Calculated degree of spin polarisation near the Fermi level, maximum atomic spin moment and density of states near the Fermi level of crystals of three elements

We start with a table of 9 crystals of three elements. Its columns show the degree of spin polarisation near the Fermi level, maximum atomic spin moment and density of states near the Fermi level, each calculated with GPAW 26.7.0 at the PW91 level. A separate method, PBE, was used to relax the crystal structures before these calculations were run.

```
crystal  structure  degree of spin polarisation (%)  max. spin moment of an atom (μB)  DOS within 0.2 eV of the Fermi level (states/eV per atom)
AlCo2Cu     P4/mmm                             73.0                               0.7                                                       1.25
AlCo4Ge      P-6m2                             62.0                               1.0                                                       1.60
Ru4SiGe      P-6m2                             22.9                               0.4                                                       1.42
CeIn5Rh     P4/mmm                             48.6                               0.6                                                       1.17
TiAl3O6         R3                            100.0                               0.8                                                       0.45
CoNi2Pd      P-6m2                             71.0                               1.8                                                       1.27
TiVO4        I-4m2                             95.0                               0.9                                                       0.55
CsCuCl3   P6_3/mmc                             98.0                               0.5                                                       0.82
InCo4Ge      P-6m2                             64.0                               1.3                                                       1.73
```

Of the crystals in the table, InCo4Ge has the highest density of states near the Fermi level, at 1.73 states/eV per atom, and TiAl3O6 has the lowest, at 0.45 states/eV per atom. The degree of spin polarisation near the Fermi level and the density of states near the Fermi level tend to move in opposite directions in this table, although not without exception.

Compare CoNi2Pd with CeIn5Rh. Although CoNi2Pd has the higher degree of spin polarisation near the Fermi level of the two (71.0 % and 48.6 %), its density of states near the Fermi level of 1.27 states/eV per atom is higher than the 1.17 states/eV per atom of CeIn5Rh. The same thing happens with InCo4Ge and Ru4SiGe. Although InCo4Ge has a higher degree of spin polarisation near the Fermi level than Ru4SiGe (64.0 % versus 22.9 %), its density of states near the Fermi level is higher (1.73 states/eV per atom versus 1.42 states/eV per atom).